I calculated the effective hole mass and effective electron mass of 9 crystals that contain magnesium with LDA (VWN), using FLEUR MaX-R8.1, and the table lists the results. Before these calculations I relaxed the crystal structures with a different method, PBEsol. Mean atomic masses are taken from the formula of each crystal. They are not calculated results.

| crystal | structure | mean atomic mass (u) | hole mass (mₑ) | electron mass (mₑ) |
|---|---|---|---|---|
| MgZnSe2 | R3m | 62 | 0.3 | 0.12 |
| MgCd2S3 | P3m1 | 58 | 0.4 | 0.15 |
| MgTe | wurtzite | 76 | 0.4 | 0.16 |
| Mg2ZnO3 | P-3m1 | 27 | 1.1 | 0.31 |
| MgBeSe2 | R-3m | 48 | 0.4 | 0.31 |
| MgS | rock salt | 28 | 0.5 | 0.34 |
| Mg3ZnS2O2 | Cmmm | 29 | 1.2 | 0.36 |
| MgTiO3 | R3m | 24 | 1.5 | 0.43 |
| MgGeO2 | R-3m | 32 | 0.5 | 0.52 |

The largest effective electron mass in the table belongs to MgGeO2 (0.52 mₑ), the smallest to MgZnSe2 (0.12 mₑ). I see a general tendency for the effective hole mass to be larger in crystals whose effective electron mass is larger. MgGeO2 has a larger effective electron mass than Mg3ZnS2O2 (0.52 mₑ against 0.36 mₑ), yet its effective hole mass is smaller: 0.5 mₑ against 1.2 mₑ. I compared the 4 crystals that contain oxygen with the remainder. Their mean effective electron mass is 0.41 mₑ, that of the others 0.22 mₑ.